**Results for crystals of space group P3m1: density and lattice parameter a**

The table lists density and lattice parameter a for 11 crystals of space group P3m1, all calculated with PBE+D3 in GPAW 26.7.0.

| crystal | density (g/cm³) | a (Å) |
|---|---|---|
| AlGaInP3 | 3.8 | 3.97 |
| Al3SbAs2 | 3.9 | 4.14 |
| Al2InAs3 | 4.4 | 4.13 |
| AlGa2As3 | 4.6 | 4.05 |
| AlGaInAs3 | 4.8 | 4.12 |
| AlInSbAs | 4.8 | 4.34 |
| AlGaInSb3 | 5.1 | 4.44 |
| Ga3InTe4 | 5.4 | 4.18 |
| GaInSbAs | 5.5 | 4.33 |
| SrCeO3 | 5.9 | 3.85 |
| AlIn3N4 | 6.2 | 3.44 |

Of the crystals listed, AlGaInSb3 had the largest lattice parameter a, 4.44 Å, and AlIn3N4 the smallest lattice parameter a, 3.44 Å. The data gave no sign of a clear link between density and lattice parameter a.

The series AlGaInP3 3.97 Å, AlGaInAs3 4.12 Å, AlGaInSb3 4.44 Å replaced one element by the next in its group, and each step raised the lattice parameter a. Of the crystals listed, 4 contain antimony. Their mean lattice parameter a was 4.31 Å, that of the others 3.96 Å.